Crystals that contain cadmium: calculated Young's modulus, mean nearest-neighbour distance and elastic constant C33

I calculated Young's modulus, mean nearest-neighbour distance and elastic constant C33 for 14 crystals that contain cadmium with CHGNet 0.3.0, using the chgnet package. The results are collected in the table below.

```
crystal	structure	Young's modulus (GPa)	mean nearest-neighbour distance (Å)	C33 (GPa)
La2CdNiO6	R-3	89	2.03	185.00
MgZnCd2O4	R3m	68	2.05	175.95
MgCd2CoO4	R3m	61	2.05	160.39
CdCO3	R-3c	60	1.51	74.42
CdNiO2	R-3m	60	2.21	174.69
MgCdCo4O6	P3m1	53	2.01	126.19
MgCd2CuO4	R3m	53	2.04	150.08
CdPd	WC type	44	2.83	192.59
BaCd2P2	P-3m1	28	2.81	40.45
Cd2SeS	P-4m2	22	2.60	54.58
CdAg	WC type	20	2.98	82.66
BaCd2As2	P-3m1	12	2.91	38.11
Mg2Cd3Te5	I-4m2	10	2.84	40.54
BaCd2Sb2	P-3m1	2	3.08	13.31
```

As a rule, the mean nearest-neighbour distance is smaller where the Young's modulus is higher, though not in every case. This does not hold for MgZnCd2O4 and MgCdCo4O6. Although MgZnCd2O4 has the higher Young's modulus (68 GPa against 53 GPa), its mean nearest-neighbour distance of 2.05 Å is larger than that of MgCdCo4O6, 2.01 Å. Likewise, La2CdNiO6 does not follow the tendency when compared with CdCO3. With 89 GPa it has the higher Young's modulus (against 60 GPa for CdCO3), while its mean nearest-neighbour distance is larger than that of CdCO3, at 2.03 Å versus 1.51 Å. I find the highest Young's modulus for La2CdNiO6 (89 GPa) and the lowest for BaCd2Sb2 (2 GPa). The series BaCd2P2 28 GPa, BaCd2As2 12 GPa, BaCd2Sb2 2 GPa shows the Young's modulus falling at each step down the group. I separated the 7 crystals that contain oxygen from the rest. Their mean Young's modulus is 63 GPa, that of the rest 20 GPa.